**Comparison of lattice parameter a and Young's modulus across crystals of space group Fm-3m that contain fluorine**

Listed below are the lattice parameter a and Young's modulus of 6 crystals of space group Fm-3m that contain fluorine. None of the values is taken from experiment: each was calculated with PBE, with Quantum ESPRESSO used for the runs.

```
crystal   a (Å)  Young's modulus (GPa)
Cs2PbF6  9.5159                  11.05
Tl2SiF6  8.6713                  13.27
Ag2SiF6  7.8913                  18.97
ZrNiF6   8.0743                  91.22
HfNiF6   8.0562                  93.24
TiNiF6   7.7804                 102.05
```

- A tendency can be seen in the table: where the Young's modulus is higher, the lattice parameter a is usually smaller.
- Exceptions do occur. For ZrNiF6, a Young's modulus of 91.22 GPa is found together with a lattice parameter a of 8.0743 Å, and for Ag2SiF6, a Young's modulus of 18.97 GPa together with a lattice parameter a of 7.8913 Å. Thus ZrNiF6 has the higher Young's modulus, but its lattice parameter a is larger.
- A mean Young's modulus of 95.50 GPa is obtained for the 3 crystals that contain nickel, and one of 14.43 GPa for the rest.